Table of formation energy, lattice parameter a and minimum optical phonon frequency for crystals of the Cu3Au type that contain gold

For 18 crystals of the Cu3Au type that contain gold, the formation energy, lattice parameter a and minimum optical phonon frequency given here were calculated with PET-OMat-S, using UPET.

| crystal | formation energy (eV/atom) | a (Å) | min. optical phonon at Γ (cm⁻¹) |
|---|---|---|---|
| GaAu3 | -0.0666 | 4.1402 | 19.29 |
| YAu3 | -0.5840 | 4.3594 | 55.75 |
| ZnAu3 | -0.1467 | 4.0960 | 56.86 |
| CdAu3 | -0.1399 | 4.2005 | 62.11 |
| FeAu3 | 0.1596 | 4.0689 | 66.10 |
| VAu3 | 0.0800 | 4.1236 | 69.38 |
| CoAu3 | 0.2064 | 4.0446 | 73.00 |
| CuAu3 | -0.0332 | 4.0393 | 75.33 |
| AgAu3 | -0.0574 | 4.1508 | 77.88 |
| NiAu3 | 0.0666 | 4.0132 | 77.91 |
| LiAu3 | -0.3837 | 4.0575 | 80.98 |
| Au3Pd | -0.0976 | 4.0980 | 86.12 |
| Co3Au | 0.1530 | 3.6997 | 94.61 |
| AuPt3 | 0.0519 | 4.0110 | 104.14 |
| Cu3Au | -0.0458 | 3.7687 | 114.89 |
| AuPd3 | -0.0656 | 3.9936 | 117.22 |
| Fe3Au | 0.1255 | 3.7702 | 119.93 |
| Ni3Au | 0.0806 | 3.6894 | 134.80 |

Where the lattice parameter a is larger, the minimum optical phonon frequency is mostly lower. Not every pair follows the pattern. For AgAu3 and ZnAu3, the lattice parameters a are 4.1508 Å and 4.0960 Å, so AgAu3 has the larger lattice parameter a, yet the minimum optical phonon frequencies are 77.88 cm⁻¹ and 56.86 cm⁻¹, and the minimum optical phonon frequency of AgAu3 is the higher one. At 4.3594 Å, the lattice parameter a of YAu3 is the largest listed here. The smallest value, 3.6894 Å, is that of Ni3Au.